**Calculation of density and volume per atom for crystals that contain selenium**

For 18 crystals that contain selenium, the density and volume per atom were calculated with r2SCAN+D3(BJ) using VASP, and the values are given below. Unlike the other columns, the mean atomic mass follows directly from the formula.

```
crystal      structure  mean atomic mass (u)  density (g/cm³)  volume per atom (Å³)
Nb2Mo2SeS7        P3m1                 56.76             4.98                  18.9
Mg3HgSe2S2        Cmm2                 61.95             4.16                  24.7
MoSeS             C2/m                 68.99             5.95                  19.2
AgSe2N            Imm2                 69.95             5.82                  20.0
ZrSnSe2S2           Pm                 72.00             4.84                  24.7
GaSe              R-3m                 74.35             5.03                  24.6
HfTiSe2S2           Pm                 74.74             5.59                  22.2
Ga2Se3           P-3m1                 75.27             5.67                  22.1
WMo3Se4S4         P3m1                 76.32             6.62                  19.1
TiMoSe4          P-6m2                 76.62             6.00                  21.2
Zr2TiSe6          C2/m                 78.24             5.34                  24.3
HfTi3Se8         P-3m1                 79.49             5.83                  22.6
GaInSe2         P4/mmm                 85.62             6.30                  22.6
Ga3InTe2SeS         Cm                 86.28             5.11                  28.1
In3Se4            C2/m                 94.33             6.20                  25.3
HfSnSe3S            Pm                 94.36             6.20                  25.3
GeSnTeSe         P-6m2                 99.48             4.79                  34.5
Bi2Sb2Te5Se         Pm                137.85             6.94                  33.0
```

- The largest volume per atom in the table is found for GeSnTeSe (34.5 Å³), the smallest for Nb2Mo2SeS7 (18.9 Å³).
- A tendency is seen for the mean atomic mass to rise with the volume per atom: a larger volume per atom mostly goes with a higher mean atomic mass.
- One exception is given by Mg3HgSe2S2, whose volume per atom (24.7 Å³) is larger than that of TiMoSe4 (21.2 Å³) while its mean atomic mass (61.95 u) is lower than that of TiMoSe4 (76.62 u).
- For the 3 entries that contain tellurium, the mean volume per atom comes to 31.9 Å³. The other entries give a mean of 22.5 Å³.